For 11 point defects in crystals that contain sulfur, the table gives gap between filled and empty levels and maximum shift of a host atom as calculated with PBEsol in VASP 6.6.1.

\begin{tabular}{lrrrr}
\hline
crystal & crystal structure & defect & gap between filled and empty levels (eV) & max. shift of a host atom (Å) \\
\hline
Mg3ZnS3O & Amm2 & Mg-on-Zn antisite, cell of 32 atoms & 2.20 & 0.08 \\
Cd6Se5S & P3m1 & S-on-Se antisite (site 3 of 5), cell of 36 atoms & 0.55 & 0.10 \\
Zr2SiGeS2 & P-4m2 & Zr vacancy, cell of 23 atoms & 0.00 & 0.10 \\
SnPb4TeS4 & R3m & S vacancy (site 4 of 4), cell of 29 atoms & 0.09 & 0.19 \\
ZnCu2GeS4 & I-42m & Ge vacancy, cell of 31 atoms & 0.00 & 0.19 \\
Na2S & Pnma & Na vacancy (3-fold site), cell of 23 atoms & 0.00 & 0.26 \\
Cu8SO3 & P-42m & Cu vacancy (next to 2 O), cell of 23 atoms & 0.00 & 0.34 \\
Pd3Pb2S2 & R-3m & Pd vacancy, cell of 27 atoms & 0.00 & 0.35 \\
Cd2SbPS6 & – & S vacancy (3-fold site), sheet, cell of 29 atoms & 1.44 & 0.42 \\
Mg3SeS2 & I-4m2 & O interstitial, cell of 31 atoms & 2.37 & 0.73 \\
Cd4Te2SeS & Pmm2 & Te vacancy, cell of 31 atoms & 0.94 & 0.82 \\
\hline
\end{tabular}

Taking the 3 crystals that contain selenium as one group, their mean gap between filled and empty levels is 1.29 eV, against 0.47 eV for the rest. In this table the gap between filled and empty levels and the maximum shift of a host atom show no clear relation.